Calculated here with SevenNet-l3i5 in SevenNet: mean nearest-neighbour distance and formation energy of 9 crystals that contain aluminium, one row per crystal. The mean atomic mass follows from the formula alone and is not an output of the runs. These calculations do not show whether all of these crystals can be made. Some exist only on paper.

| crystal | structure | mean nearest-neighbour distance (Å) | formation energy (eV/atom) | mean atomic mass (u) |
|---|---|---|---|---|
| AlI3O9 | P6_3 | 1.84 | -0.86 | 42 |
| ScAl3Ga4O12 | R3 | 1.92 | -2.45 | 30 |
| CaZrAl2O6 | R32 | 1.95 | -3.03 | 28 |
| SrZrAl2O6 | R32 | 1.97 | -2.97 | 33 |
| AlHgO2 | R-3m | 2.16 | -1.78 | 65 |
| Al2Cl5F | I4/mmm | 2.18 | -1.60 | 31 |
| AlGaIn3P5 | Cm | 2.44 | -0.34 | 60 |
| Al4CoRhRu2 | P4/mmm | 2.55 | -0.81 | 59 |
| MgZrAlRu | F-43m | 2.82 | -0.28 | 61 |

The largest mean nearest-neighbour distance in the table belongs to MgZrAlRu (2.82 Å), the smallest mean nearest-neighbour distance to AlI3O9 (1.84 Å). There is a general tendency for a higher formation energy to come with a larger mean nearest-neighbour distance. Compared with SrZrAl2O6, AlI3O9 has a higher formation energy, -0.86 eV/atom against -2.97 eV/atom, and nevertheless a smaller mean nearest-neighbour distance, 1.84 Å against 1.97 Å.